The table below gives the band gap and Poisson's ratio of 13 crystals that contain selenium, which I calculated with PBEsol in Quantum ESPRESSO 7.5. As is usual with PBEsol, the calculated band gaps are likely smaller than the measured ones.

| crystal | structure | band gap (eV) | Poisson's ratio |
|---|---|---|---|
| SrPbSe2 | P4/mmm | 0.743 | 0.2689 |
| Sr3CaSe4 | Pm-3m | 1.996 | 0.2347 |
| Sr2SeS | P4/mmm | 2.144 | 0.2339 |
| FeSeS | P2/m | 0.447 | 0.1953 |
| Na2YSe2F | Cmmm | 1.168 | 0.2782 |
| Ca3SeS2 | P-6m2 | 1.744 | 0.2445 |
| Ca4Te3Se | Pm-3m | 1.417 | 0.2373 |
| LiGaSe2 | I-42d | 2.112 | 0.3088 |
| Mg2TeSe | P-4m2 | 1.884 | 0.3568 |
| Zn3HgSe4 | P-4m2 | 0.423 | 0.3262 |
| Mg2Cd2Te3Se | Fmm2 | 1.327 | 0.3552 |
| KLiSe | P4/nmm | 2.607 | 0.2442 |
| Pb2TeSe | P4/mmm | 0.000 | 0.2621 |

For these crystals, band gap and Poisson's ratio appear unrelated. Although the band gap of Sr2SeS (2.144 eV) is close to that of LiGaSe2 (2.112 eV), their values of Poisson's ratio, 0.2339 and 0.3088, are well separated.